Calculated values: density and volume per atom of crystals that contain gallium

The table below lists density and volume per atom for 8 crystals that contain gallium, calculated with r2SCAN+SOC in the unnamed code. The mean atomic mass is not a calculated result. It follows directly from the formula.

| crystal | structure | mean atomic mass (u) | density (g/cm³) | volume per atom (Å³) |
|---|---|---|---|---|
| Mg2GaAgTe4 | I-42m | 92 | 4.737 | 32.28 |
| GaCd3N | Pm-3m | 84 | 7.291 | 19.17 |
| Ga2SbAs | P-4m2 | 84 | 5.425 | 25.72 |
| Ga3SbAsP | P3m1 | 73 | 5.068 | 23.85 |
| Ga13Ge2 | R-3m | 70 | 5.004 | 23.27 |
| Ga5In3N8 | P3m1 | 50 | 6.474 | 12.91 |
| Ga4P3N | Pm-3m | 48 | 5.300 | 15.11 |
| AlGa3PN3 | P3m1 | 39 | 4.920 | 13.04 |

Sorting by volume per atom roughly sorts by mean atomic mass as well, with a larger volume per atom usually meaning a higher mean atomic mass. The tendency breaks for Ga3SbAsP and GaCd3N. Although the volume per atom of Ga3SbAsP (23.85 Å³) is larger than that of GaCd3N (19.17 Å³), the mean atomic mass of Ga3SbAsP (73 u) is lower than that of GaCd3N (84 u). The volume per atom of Mg2GaAgTe4 is the largest in the set (32.28 Å³), and that of Ga5In3N8 is the smallest (12.91 Å³).